## Calculated band gap and effective electron mass of crystals that contain germanium

The table below lists the band gap and effective electron mass of 6 crystals that contain germanium. All values were calculated with PBE+U in VASP. Structures were relaxed with PBE first, and the properties were then calculated on those fixed structures with a different method.

| crystal | structure | band gap (eV) | electron mass (mₑ) |
|---|---|---|---|
| TiGe2O6 | C2 | 4.056 | 1.2 |
| ZrHf2GeO8 | P2 | 3.661 | 1.0 |
| Ti3GeO8 | Pmmm | 1.599 | 0.5 |
| Hf3GeO8 | Pmmm | 1.406 | 0.3 |
| Zn2GeSnO6 | R3 | 1.476 | 0.2 |
| GeSn3O8 | Pmmm | 0.542 | 0.2 |

By and large, the band gap and the effective electron mass rise together here: where the band gap is larger, the effective electron mass is usually larger too. Zn2GeSnO6 runs against this trend. Its band gap is larger than that of Hf3GeO8 (1.476 eV against 1.406 eV), yet its effective electron mass is smaller (0.2 mₑ against 0.3 mₑ).